The table below lists the maximum zone-centre phonon frequency without LO shift, elastic constant C11 and mean nearest-neighbour distance of 18 crystals of four elements, all calculated with PET-OMat-S in UPET.

<table>
<tr><th>crystal</th><th>structure</th><th>max. phonon at Γ, no LO shift (cm⁻¹)</th><th>C11 (GPa)</th><th>mean nearest-neighbour distance (Å)</th></tr>
<tr><td>Zn2AuIrGe2</td><td>R3m</td><td>184</td><td>126.9</td><td>2.560</td></tr>
<tr><td>NiAuSnBi</td><td>P3m1</td><td>207</td><td>118.2</td><td>2.676</td></tr>
<tr><td>VCo2Pd2Ge</td><td>P-6m2</td><td>257</td><td>178.3</td><td>2.453</td></tr>
<tr><td>VMn4Cr2W</td><td>R-3m</td><td>261</td><td>353.4</td><td>2.437</td></tr>
<tr><td>Ga2In3As4P</td><td>R3m</td><td>305</td><td>94.2</td><td>2.543</td></tr>
<tr><td>PtRuSiGe</td><td>P4mm</td><td>312</td><td>169.2</td><td>2.502</td></tr>
<tr><td>Mg2ZrSnS6</td><td>R3</td><td>333</td><td>108.9</td><td>2.543</td></tr>
<tr><td>TiAl5WMo</td><td>P4/mmm</td><td>348</td><td>176.2</td><td>2.722</td></tr>
<tr><td>NdFeCuSi3</td><td>P-6m2</td><td>412</td><td>190.6</td><td>2.527</td></tr>
<tr><td>Al4In3As4P3</td><td>R3m</td><td>430</td><td>113.9</td><td>2.481</td></tr>
<tr><td>Co2NiSiGe</td><td>P-6m2</td><td>457</td><td>270.1</td><td>2.358</td></tr>
<tr><td>Y2Mn2N3Cl3</td><td>P-6m2</td><td>568</td><td>123.3</td><td>2.264</td></tr>
<tr><td>Be3Cd3TeS5</td><td>P3m1</td><td>621</td><td>71.3</td><td>2.292</td></tr>
<tr><td>Zr2Nb3C2N3</td><td>R3m</td><td>642</td><td>429.8</td><td>2.244</td></tr>
<tr><td>K2OsMoO6</td><td>P4/mmm</td><td>648</td><td>352.7</td><td>2.117</td></tr>
<tr><td>Sc2Cu3Ru3C2</td><td>P-4m2</td><td>653</td><td>318.2</td><td>2.158</td></tr>
<tr><td>Sc2Co3Ru3C2</td><td>P-4m2</td><td>690</td><td>397.9</td><td>2.123</td></tr>
<tr><td>GaB3P2N2</td><td>P3m1</td><td>955</td><td>316.4</td><td>1.808</td></tr>
</table>

The maximum zone-centre phonon frequency without LO shift and the mean nearest-neighbour distance are broadly linked in an inverse way, in that crystals with a higher maximum zone-centre phonon frequency without LO shift mostly show a smaller mean nearest-neighbour distance. Compare TiAl5WMo and VCo2Pd2Ge: the maximum zone-centre phonon frequency without LO shift is higher for TiAl5WMo (348 cm⁻¹, against 257 cm⁻¹), while the mean nearest-neighbour distance is larger (2.722 Å, against 2.453 Å). Likewise, when NdFeCuSi3 is compared with VMn4Cr2W, the maximum zone-centre phonon frequency without LO shift is higher for NdFeCuSi3 (412 cm⁻¹, against 261 cm⁻¹ for VMn4Cr2W), but the mean nearest-neighbour distance of NdFeCuSi3 is larger than that of VMn4Cr2W, with 2.527 Å against 2.437 Å. If we separate the 3 crystals that contain nitrogen from the rest, the mean maximum zone-centre phonon frequency without LO shift comes to 722 cm⁻¹ for that group and 408 cm⁻¹ for the others. The maximum zone-centre phonon frequency without LO shift ranges from 184 cm⁻¹ for Zn2AuIrGe2 up to 955 cm⁻¹ for GaB3P2N2.